**Elastic constant C33 and basal-plane Drude plasma energy of crystals of two elements**

For 10 crystals of two elements, elastic constant C33 and basal-plane Drude plasma energy were calculated with PBEsol in Quantum ESPRESSO, and the table gives the results.

| crystal | structure | C33 (GPa) | basal-plane Drude plasma energy (eV) |
|---|---|---|---|
| RuO2 | rutile | 579 | 3.61 |
| TiW2 | CdI2 type | 362 | 6.19 |
| Al3W2 | I4/mmm | 294 | 4.76 |
| TiAl | NiAs type | 232 | 5.41 |
| NbZn | P4/mmm | 210 | 6.74 |
| TiGa | P4/mmm | 199 | 5.26 |
| AlAg | R-3m | 191 | 8.54 |
| Hf2Cu | I4/mmm | 179 | 3.89 |
| SrAl4 | I4/mmm | 128 | 5.05 |
| LaCu2 | P6/mmm | 80 | 5.68 |

Elastic constant C33 and basal-plane Drude plasma energy show no clear relation in this table. Of all entries, AlAg has the highest basal-plane Drude plasma energy (8.54 eV) and RuO2 the lowest (3.61 eV).